This table gathers calculated values of the net spin moment per atom, density and density of states near the Fermi level for 12 crystals of space group R3m. All of them come from r2SCAN calculations run in the unnamed plane-wave code. These calculations leave open whether all the crystals can be made, since some of them have so far existed only on paper.

| crystal | net moment per atom (μB) | density (g/cm³) | DOS within 0.2 eV of the Fermi level (states/eV per atom) |
|---|---|---|---|
| TiCrCN | 0.633 | 5.545 | 0.4 |
| ZrVSiC | 0.191 | 5.441 | 0.5 |
| HfVSiC | 0.216 | 8.214 | 0.5 |
| CoNi3Cu4 | 0.446 | 9.219 | 0.7 |
| Ni4PdPt2 | 0.621 | 13.350 | 0.7 |
| CoNi2Cu2 | 0.594 | 9.236 | 0.8 |
| CoNi3Pd4 | 0.719 | 10.468 | 0.8 |
| Fe4CoNi3 | 1.890 | 8.433 | 0.9 |
| FeCo3Ni3 | 1.470 | 8.976 | 0.9 |
| Co3Ni3Pd | 1.161 | 9.581 | 1.0 |
| Co3Ni3Ir | 1.205 | 11.306 | 1.0 |
| Co3Ni3Ru | 1.207 | 9.550 | 1.1 |

Comparing the columns shows that a larger net spin moment per atom mostly accompanies a higher density of states near the Fermi level, even if the pattern has exceptions. Not every pair fits the tendency. The density of states near the Fermi level of CoNi3Cu4 (0.7 states/eV per atom) is higher than that of TiCrCN (0.4 states/eV per atom), but the net spin moment per atom of CoNi3Cu4, 0.446 μB, is smaller than the 0.633 μB found for TiCrCN.

A mean net spin moment per atom of 0.347 μB is found for the 3 crystals that contain carbon, and one of 1.035 μB for the remaining crystals. Among all entries, Fe4CoNi3 shows the largest net spin moment per atom and ZrVSiC the smallest net spin moment per atom, with values of 1.890 μB and 0.191 μB respectively.